Crystals of space group Cmmm: mean nearest-neighbour distance, density and formation energy

The values in the following table are the mean nearest-neighbour distance, density and formation energy of 15 crystals of space group Cmmm. I obtained them from PBEsol calculations carried out in GPAW. Unlike the other columns, the mean atomic mass comes from the formula and not from any calculation.

```
crystal    mean nearest-neighbour distance (Å)  mean atomic mass (u)  density (g/cm³)  formation energy (eV/atom)
Al7Cu                                     2.75                  31.6            3.375                       -0.02
Sc2BiF9                                   2.04                  39.2            3.511                       -3.39
InSbS4                                    2.53                  60.8            4.334                       -0.14
Si3GeO8                                   1.79                  23.7            4.736                       -2.47
HfTiS4                                    2.43                  59.1            4.763                       -1.35
Sn3PbSe8                                  2.68                  99.6            5.899                       -0.08
Mn2AlB2                                   2.00                  31.7            5.912                       -0.51
Ta2CuAgS6                                 2.44                  72.6            6.279                       -0.41
Ge3SnO8                                   1.91                  38.7            6.353                       -1.73
ZnCd3Se4                                  2.65                  89.8            6.930                       -0.45
Ta2NbRuO8                                 2.00                  57.0            8.311                       -2.36
SrPd4Pt                                   2.74                 118.1           10.810                       -0.38
Ta3BeGa                                   2.44                 124.3           13.649                       -0.25
Hf4Tl2Sn                                  2.85                 177.3           13.659                       -0.02
PtIr                                      2.66                 193.7           21.701                        0.23
```

Of the crystals listed, Hf4Tl2Sn has the largest mean nearest-neighbour distance, 2.85 Å, and Si3GeO8 the smallest, 1.79 Å. A larger mean nearest-neighbour distance mostly goes with a higher formation energy in this table.

The formation energy of Sc2BiF9 is lower than that of Ge3SnO8 (-3.39 eV/atom against -1.73 eV/atom), even though Sc2BiF9 has the larger mean nearest-neighbour distance (2.04 Å against 1.91 Å). Likewise, ZnCd3Se4 runs against the tendency when set beside Ta3BeGa: its mean nearest-neighbour distance is larger (2.65 Å against 2.44 Å), while its formation energy is lower (-0.45 eV/atom against -0.25 eV/atom).